### Computed effective hole mass, minimum direct gap and effective electron mass for a set of single layers

For 7 single layers, the effective hole mass, minimum direct gap and effective electron mass were calculated with PBE using GPAW 26.7.0, and the results are collected in the following table. Before these calculations, the structures were relaxed with a different method, rev-vdW-DF2.

```json
[
  {"crystal": "ZnPtO2", "hole mass (mₑ)": 1.29, "minimum direct gap (eV)": 1.2, "electron mass (mₑ)": 0.16},
  {"crystal": "Ge2Sn2Se3S", "hole mass (mₑ)": 0.24, "minimum direct gap (eV)": 1.2, "electron mass (mₑ)": 0.21},
  {"crystal": "GeSnSeS", "hole mass (mₑ)": 0.35, "minimum direct gap (eV)": 1.5, "electron mass (mₑ)": 0.54},
  {"crystal": "BN", "hole mass (mₑ)": 0.63, "minimum direct gap (eV)": 4.6, "electron mass (mₑ)": 0.82},
  {"crystal": "B2SeC", "hole mass (mₑ)": 0.25, "minimum direct gap (eV)": 2.9, "electron mass (mₑ)": 0.44},
  {"crystal": "ScGe2SbSe5", "hole mass (mₑ)": 0.30, "minimum direct gap (eV)": 0.8, "electron mass (mₑ)": 0.36},
  {"crystal": "Ge2SeS", "hole mass (mₑ)": 0.29, "minimum direct gap (eV)": 1.4, "electron mass (mₑ)": 0.28}
]
```

The two ends of the range in minimum direct gap are marked by BN, with 4.6 eV, and by ScGe2SbSe5, with 0.8 eV. In these crystals, a larger minimum direct gap generally goes along with a larger effective electron mass. A counterexample is provided by ZnPtO2, whose minimum direct gap of 1.2 eV is larger than the 0.8 eV of ScGe2SbSe5, while its effective electron mass of 0.16 mₑ is smaller than that of ScGe2SbSe5, which is 0.36 mₑ. The 4 crystals that contain germanium have a mean minimum direct gap of 1.2 eV, while the mean for the remaining crystals is 2.9 eV.